For 10 point defects in crystals that contain sodium, distance to the site's neighbours and density of states near the Fermi level were calculated with r2SCAN in VASP and are given in the table.

| crystal | crystal structure | defect | mean distance to neighbours (Å) | DOS within 0.4 eV of the Fermi level (states/eV per atom) |
|---|---|---|---|---|
| Na2BrN | P-6m2 | O-doped, cell of 32 atoms | 1.65 | 0.318 |
| Na2TiCuS4 | P-6m2 | 25% Cl | 2.38 | 0.306 |
| Na3N | P6/mmm | 25% O | 2.49 | 0.118 |
| Na5In3O4 | Pmm2 | 16.7% Pb | 2.53 | 0.097 |
| NaCu4S4 | P-3m1 | 6.25% Cl | 2.54 | 0.362 |
| NaZn4As3 | R-3m | 25% Li | 2.54 | 0.297 |
| Na6ZnSn2 | C2/m | 25% Sb | 2.62 | 0.199 |
| Na3In2Ag | Fd-3m | Au-doped, cell of 24 atoms | 2.92 | 0.330 |
| Na5Li3 | Im-3m | Bi-doped, cell of 32 atoms | 3.27 | 0.429 |
| Na5Cd2As3 | I4/mmm | 20% Ba | 3.41 | 0.265 |

At the top of the range in density of states near the Fermi level stood Bi-doped Na5Li3 with 0.429 states/eV per atom, and at the bottom Na5In3O4 with 16.7% Pb with 0.097 states/eV per atom. No clear relation between distance to the site's neighbours and density of states near the Fermi level was found in this table. Na5In3O4 with 16.7% Pb and NaZn4As3 with 25% Li had nearly the same distance to the site's neighbours (2.53 Å and 2.54 Å) but clearly different density of states near the Fermi level: 0.097 states/eV per atom against 0.297 states/eV per atom.